## Maximum zone-centre phonon frequency without LO shift, minimum optical phonon frequency and effective electron mass across a set of crystals that contain aluminium

This table collects calculated values for 8 crystals that contain aluminium. The properties shown are maximum zone-centre phonon frequency without LO shift, minimum optical phonon frequency and effective electron mass, and every value comes from PBE calculations in SIESTA.

```
crystal	structure	max. phonon at Γ, no LO shift (cm⁻¹)	min. optical phonon at Γ (cm⁻¹)	electron mass (mₑ)
NbAlO4	Cmmm	806.39	-85.51	0.89
YAlO3	R32	680.09	114.79	0.46
AlGaIn2O6	P-6m2	705.76	85.79	0.21
YAlAsP	R3m	341.11	40.53	0.17
AlGaSbP	R3m	365.59	69.09	0.14
Al2SbAs	P-4m2	352.75	81.99	0.11
Al3SbAs2	P3m1	362.75	54.23	0.11
Al2SbAs	R3m	348.73	60.45	0.09
```

The crystal with the largest effective electron mass is NbAlO4 (0.89 mₑ), and the one with the smallest effective electron mass is Al2SbAs (R3m) (0.09 mₑ). There is a tendency in the table: where the effective electron mass is larger, the maximum zone-centre phonon frequency without LO shift is usually higher as well. It is a tendency, not a strict law, so some crystals may not follow it.

YAlAsP does not follow this pattern. Its effective electron mass of 0.17 mₑ is larger than the 0.11 mₑ of Al3SbAs2, yet its maximum zone-centre phonon frequency without LO shift, 341.11 cm⁻¹, is lower than that of Al3SbAs2 (362.75 cm⁻¹). Taking the mean effective electron mass over the 3 crystals that contain oxygen gives 0.52 mₑ. For the remaining crystals, the mean is 0.12 mₑ. In this table, a negative phonon frequency is how an imaginary frequency is written. An imaginary frequency tells us that the structure is not stable in this form.